# Crystals of space group R3m that contain sulfur, with calculated mean nearest-neighbour distance and Poisson's ratio

Each row of the table is one of 8 crystals of space group R3m that contain sulfur, and the columns give its mean nearest-neighbour distance and Poisson's ratio. The numbers were calculated in VASP with PBEsol.

| crystal | mean nearest-neighbour distance (Å) | Poisson's ratio |
|---|---|---|
| NbCu3SeS3 | 2.3245 | 0.2434 |
| Zn2TeS | 2.4001 | 0.3025 |
| MgZnCd2S4 | 2.4193 | 0.3575 |
| MgS | 2.4449 | 0.3597 |
| Cd2TeS | 2.6218 | 0.3601 |
| Cd4HgSe4S | 2.6063 | 0.3716 |
| Cd4HgS5 | 2.5286 | 0.3724 |
| Hg2TeS | 2.6146 | 0.3738 |

The highest Poisson's ratio here is that of Hg2TeS, 0.3738, and the lowest is that of NbCu3SeS3, 0.2434. Across the table, a higher Poisson's ratio tends to go with a larger mean nearest-neighbour distance.

Cd4HgS5 and Cd2TeS go against this tendency. Cd4HgS5 has the higher Poisson's ratio of the two (0.3724 against 0.3601), yet its mean nearest-neighbour distance (2.5286 Å) is smaller than that of Cd2TeS (2.6218 Å). The mean Poisson's ratio is 0.3726 among the 3 crystals that contain mercury and 0.3246 among the others. Take the series Zn2TeS 0.3025, Cd2TeS 0.3601, Hg2TeS 0.3738. One element is replaced by the next one down its group each time, and each step raises the Poisson's ratio.